### Computed Poisson's ratio and transverse speed of sound in crystals that contain magnesium

For this exercise I calculated the Poisson's ratio and transverse speed of sound of 8 crystals that contain magnesium with PBE, running VASP 6.6.1, and collected the results in the table below. The mean atomic mass column is taken from the formula, not from the calculations.

| crystal | structure | mean atomic mass (u) | Poisson's ratio | transverse speed of sound (km/s) |
|---|---|---|---|---|
| Mg4TeSeS2 | P3m1 | 46 | 0.34 | 2.35 |
| Mg3ScAg4 | Im-3m | 69 | 0.34 | 1.99 |
| MgCd2Te3 | I-4m2 | 105 | 0.33 | 1.64 |
| Sr2CaMgC4O12 | Pm | 24 | 0.33 | 2.85 |
| MgIn4CdO8 | F-43m | 52 | 0.33 | 2.85 |
| MgZn2N2 | P-3m1 | 37 | 0.31 | 3.20 |
| RbMg2AgF6 | P4/mmm | 36 | 0.28 | 2.86 |
| Mg3SnSe4 | Pm-3m | 63 | 0.25 | 2.71 |

- In most cases, the crystals whose mean atomic mass is higher are those whose transverse speed of sound is lower.
- Among the exceptions I count MgZn2N2 and Sr2CaMgC4O12. Here the crystal with the higher mean atomic mass, MgZn2N2 (37 u against 24 u), has the higher transverse speed of sound (3.20 km/s against 2.85 km/s).
- Of all entries, MgZn2N2 has the highest transverse speed of sound, at 3.20 km/s, and MgCd2Te3 the lowest, at 1.64 km/s.